### A look at substitution energy, change in volume per atom and distance to the site's neighbours in point defects in crystals that contain palladium

None of the numbers below were measured. The substitution energy, change in volume per atom and distance to the site's neighbours of these 6 point defects in crystals that contain palladium were calculated with r2SCAN+D3(BJ)-ATM in the unnamed plane-wave code.

```
crystal   crystal structure                                                               defect  substitution energy (eV)  change in volume (%)  mean distance to neighbours (Å)
PdPtSi2              P2_1/m    In-doped, −3% biaxial strain in the (010) plane, cell of 32 atoms                       0.4                   1.3                             2.71
Pd                      fcc                                           Zr-doped, cell of 27 atoms                      −4.3                   1.2                             2.76
Pd3P                   Pnma                                           Te-doped, cell of 32 atoms                       1.7                   2.9                             2.61
LiZrAlPd              F-43m                                           Be-doped, cell of 32 atoms                       0.8                  −0.3                             2.68
PdS                  P4_2/m                                           Br-doped, cell of 32 atoms                       0.8                   1.7                             2.49
PdBi2                I4/mmm  Sn-doped, −1.2% biaxial strain in the (001) plane, cell of 27 atoms                      −0.2                  −0.4                             3.36
```

- Of all the crystals here, Te-doped Pd3P has the highest substitution energy (1.7 eV) and Zr-doped Pd the lowest (−4.3 eV).
- Look down the table and a trend appears: crystals whose distance to the site's neighbours is larger usually have a substitution energy that is lower.
- Compare Te-doped Pd3P with Br-doped PdS. Te-doped Pd3P has a larger distance to the site's neighbours, 2.61 Å against 2.49 Å, and still its substitution energy, at 1.7 eV, is higher than that of Br-doped PdS, at 0.8 eV.